Results for crystals of four elements: band gaps

In this table you will find 12 crystals of four elements. I computed their band gaps with PBE, running VASP. The crystal structures had been relaxed beforehand with a different method, r2SCAN. The mean atomic mass in the table is not a result of the calculations. It follows directly from the formula.

\begin{tabular}{lrrr}
\hline
crystal & structure & band gap (eV) & mean atomic mass (u) \\
\hline
ZnAg2SnS4 & Pmn2\_1 & 0.444 & 66 \\
AlGa3As2P2 & Cm & 1.222 & 56 \\
ScAlIn2N4 & Cm & 1.312 & 45 \\
TaNbMo4P6 & Cm & 0.000 & 70 \\
Hg2SnPbS4 & Cmmm & 0.000 & 107 \\
CsLiMoS4 & F-43m & 1.590 & 52 \\
HfTaV4N6 & P3m1 & 0.000 & 54 \\
GeBi2Te2S2 & I-4m2 & 0.000 & 116 \\
Hf2Ta2NbC5 & Imm2 & 0.000 & 87 \\
LuScTi2O7 & C2/m & 3.705 & 39 \\
SrHfAl2O6 & I-42m & 3.290 & 42 \\
SrZr2PbO6 & P4/mmm & 3.106 & 57 \\
\hline
\end{tabular}

As a rough rule, the larger the band gap, the lower the mean atomic mass, with some exceptions. I would point to ZnAg2SnS4 and HfTaV4N6 as a case that goes against this. Although ZnAg2SnS4 has the larger band gap (0.444 eV, compared with 0.000 eV), its mean atomic mass (66 u) is higher than that of HfTaV4N6 (54 u). Among the 3 crystals that contain oxygen, the band gap averages 3.367 eV. Among the others it averages 0.508 eV.

Whether all of these crystals can actually be made is not something these calculations reveal, and some are known only on paper.